## Calculated minimum direct gaps for crystals that contain oxygen

For 10 crystals that contain oxygen, the minimum direct gaps given here were computed at the PBE level using GPAW. Before these calculations, all structures were relaxed with PBEsol. The mean atomic mass column follows from the formula of each crystal and is included for reference.

\begin{tabular}{lrr}
\hline
crystal & minimum direct gap (eV) & mean atomic mass (u) \\
\hline
YVO4 (I4\_1/a) & 2.7 & 34.0 \\
KNbO3 (Amm2) & 2.6 & 36.0 \\
LiAlSn2O6 (R3) & 2.8 & 36.7 \\
Li2ZrWO6 (R3) & 3.3 & 38.5 \\
Li2BiAsO6 (R3) & 1.9 & 39.4 \\
Li2WSnO6 (P4/m) & 2.4 & 41.2 \\
Sr2TiSnO6 (Fm-3m) & 3.2 & 43.8 \\
HfWH2O6 (R-3) & 2.6 & 46.0 \\
GaIn3Cu4O8 (P2/m) & 0.5 & 49.8 \\
SrHfGa2O6 (Imm2) & 3.1 & 50.2 \\
\hline
\end{tabular}

The largest minimum direct gap in the table belongs to Li2ZrWO6 (3.3 eV), and the smallest to GaIn3Cu4O8 (0.5 eV). Comparing the mean atomic mass with the minimum direct gap across the table reveals no consistent pattern.